**Summary of densities of states near the Fermi level across crystals of three elements**

For 10 crystals of three elements, the table lists densities of states near the Fermi level. These are calculated values, obtained with PBEsol in PySCF. The crystal structures themselves come from an earlier relaxation with PBE+D3(BJ). The mean atomic mass isn't a calculated result, of course: it follows directly from the formula.

| crystal | DOS within 0.2 eV of the Fermi level (states/eV per atom) | mean atomic mass (u) |
|---|---|---|
| Re2SeS3 (P3m1) | 0.74 | 91.3 |
| Ru2Br5Cl (Amm2) | 0.70 | 79.6 |
| ReMoTe4 (P-6m2) | 0.59 | 132.1 |
| NbSnS4 (P2/m) | 0.43 | 56.6 |
| Ge2P2Te (P-3m1) | 0.41 | 67.0 |
| VMoS4 (P-6m2) | 0.38 | 45.9 |
| VSn2S6 (P-3m1) | 0.29 | 53.4 |
| NbSn2S6 (P-3m1) | 0.26 | 58.1 |
| TaSn2S6 (P-3m1) | 0.23 | 67.9 |
| HfTeSe (P3m1) | 0.19 | 128.4 |

There is no obvious link between the mean atomic mass and the density of states near the Fermi level here. The density of states near the Fermi level is highest for Re2SeS3, at 0.74 states/eV per atom, and lowest for HfTeSe, at 0.19 states/eV per atom. Split the table into the 4 crystals that contain tin and the rest, and the mean density of states near the Fermi level is 0.30 states/eV per atom in the first group and 0.50 states/eV per atom in the second. Replacing one element by the next one down its group lowers the density of states near the Fermi level at each step: VSn2S6 0.29 states/eV per atom, NbSn2S6 0.26 states/eV per atom, TaSn2S6 0.23 states/eV per atom.